The table below lists gap between filled and empty levels and maximum shift of a host atom for 11 point defects in crystals that contain tellurium, all calculated with LDA in CP2K 2026.2.

| crystal | crystal structure | defect | gap between filled and empty levels (eV) | max. shift of a host atom (Å) |
|---|---|---|---|---|
| Zn2HgTe2Se | Cm | Te vacancy (next to 1 Hg and 3 Zn), +4.5% biaxial strain in the (10-10) plane, cell of 23 atoms | 0.404 | 3.7 |
| Ge2TeS | Pm | S vacancy, +0.8% biaxial strain in the (001) plane, cell of 31 atoms | 0.000 | 1.7 |
| Ga4TeSeS2 | P3m1 | H interstitial, cell of 33 atoms | 0.000 | 0.7 |
| MoTe4Br | – | Mo vacancy, sheet, cell of 35 atoms | 0.809 | 0.7 |
| PbTe | I4/mmm | Te vacancy, +1% biaxial strain in the (001) plane, cell of 31 atoms | 0.301 | 0.6 |
| BiSb3Te5Se | R3m | Sb interstitial, cell of 31 atoms | 0.000 | 0.4 |
| MgZnCd3Te5 | R3m | Zn-on-Te antisite (next to 3 Cd and 1 Zn), cell of 30 atoms | 0.058 | 0.3 |
| GeSb2Te2Se2 | R3m | Ge-on-Se antisite (next to 3 Sb), cell of 28 atoms | 0.000 | 0.3 |
| Ge2SnTe2Se | P3m1 | Se-on-Ge antisite (next to 6 Te), cell of 24 atoms | 0.000 | 0.2 |
| Pb2TeSe | R-3m | Se vacancy, cell of 27 atoms | 0.225 | 0.1 |
| BiSb3Te6 | R3m | Te vacancy (site 2 of 6), cell of 29 atoms | 0.080 | 0.1 |

For the 3 entries that contain germanium, the mean gap between filled and empty levels comes to 0.000 eV. The remaining crystals average 0.235 eV. For these crystals, knowing the maximum shift of a host atom tells you little about the gap between filled and empty levels.